Point defects in crystals that contain zinc: outward shift of the neighbours and defect formation energy

The table lists the outward shift of the neighbours and defect formation energy of 12 point defects in crystals that contain zinc, calculated with PBE in Quantum ESPRESSO.

| crystal | crystal structure | defect | mean outward shift of neighbours (Å) | defect formation energy (eV) |
|---|---|---|---|---|
| ZnCdTeSe | R3m | Zn-on-Te antisite, cell of 28 atoms | -0.02 | 3.5 |
| ZnSe | wurtzite | Se vacancy, cell of 35 atoms | -0.25 | 3.5 |
| Mg3ZnO4 | R-3m | Mg-on-Zn antisite, cell of 32 atoms | -0.03 | -2.9 |
| Mn3Zn2O8 | P6_3mc | O vacancy (next to 3 Mn and 1 Zn), cell of 25 atoms | 0.17 | 4.4 |
| Zn2CdS3 | P3m1 | Zn vacancy (site 1 of 4), cell of 35 atoms | 0.00 | 4.0 |
| ZnTe | wurtzite | Zn vacancy, cell of 35 atoms | -0.15 | 2.2 |
| Li2VZnO4 | P-6m2 | V vacancy, cell of 31 atoms | 0.32 | 6.2 |
| MgZnO2 | R-3m | Mg vacancy, −1.6% biaxial strain in the (0001) plane, cell of 27 atoms | 0.18 | 6.9 |
| Zn2SeS | P-4m2 | Zn vacancy, +3% biaxial strain in the (001) plane, cell of 31 atoms | -0.01 | 3.6 |
| Zn4SeS3 | P3m1 | Zn vacancy (site 2 of 4), cell of 31 atoms | -0.07 | 3.6 |
| ZnCdSeS | Pmm2 | S vacancy, cell of 31 atoms | -0.07 | 2.6 |
| Li6ZnCl8 | Fm-3m | Cl vacancy (6-fold site), cell of 29 atoms | -0.01 | 4.6 |

The V vacancy in Li2VZnO4 has the largest outward shift of the neighbours, 0.32 Å, and the Se vacancy in ZnSe the smallest, -0.25 Å. In most cases, the crystals with the higher defect formation energy also have the larger outward shift of the neighbours.

One exception is the Se vacancy in ZnSe. Its defect formation energy is higher than that of the Mg-on-Zn antisite in Mg3ZnO4, 3.5 eV against -2.9 eV, but its outward shift of the neighbours is smaller, -0.25 Å against -0.03 Å. The tendency also fails for the Zn vacancy in Zn4SeS3 and the Zn-on-Te antisite in ZnCdTeSe: with 3.6 eV against 3.5 eV, the Zn vacancy in Zn4SeS3 has a higher defect formation energy, while its outward shift of the neighbours of -0.07 Å is smaller than the Zn-on-Te antisite in ZnCdTeSe's -0.02 Å. Each defect is neutral, and its energy counts atoms as exchanged with the pure elements.